## Table of Poisson's ratio, formation energy, elastic constant C33 and mean nearest-neighbour distance for crystals of space group R3 that contain tin

Below are 8 crystals of space group R3 that contain tin with their Poisson's ratio, formation energy, elastic constant C33 and mean nearest-neighbour distance. Each value was calculated in UPET with PET-MAD-S 1.6.

```
crystal	Poisson's ratio	formation energy (eV/atom)	C33 (GPa)	mean nearest-neighbour distance (Å)
Al3Pd4Sn	0.3254	-0.775	212.27	2.597
CuPdSn2	0.3774	-0.231	148.28	2.636
Cu3AuPd2Sn6	0.3720	-0.177	150.81	2.625
Cu3Au2PdSn6	0.3646	-0.118	153.96	2.622
CuAuSn2	0.3676	-0.053	150.76	2.647
Ru4GeSn3	0.3060	-0.051	249.04	2.555
Ge3Sn3N8	0.3046	0.106	311.82	1.890
GeSn6C5	0.2508	0.755	232.70	2.231
```

The table shows a trend. Where the elastic constant C33 is higher, the mean nearest-neighbour distance is mostly smaller. Compare CuAuSn2 and CuPdSn2. CuAuSn2 has the higher elastic constant C33, 150.76 GPa against 148.28 GPa. But its mean nearest-neighbour distance is larger, 2.647 Å against 2.636 Å. Ge3Sn3N8 has the highest elastic constant C33 in the table, 311.82 GPa. CuPdSn2 has the lowest elastic constant C33, 148.28 GPa. For the 3 crystals that contain germanium, the elastic constant C33 averages 264.52 GPa. For the remaining crystals it averages 163.22 GPa.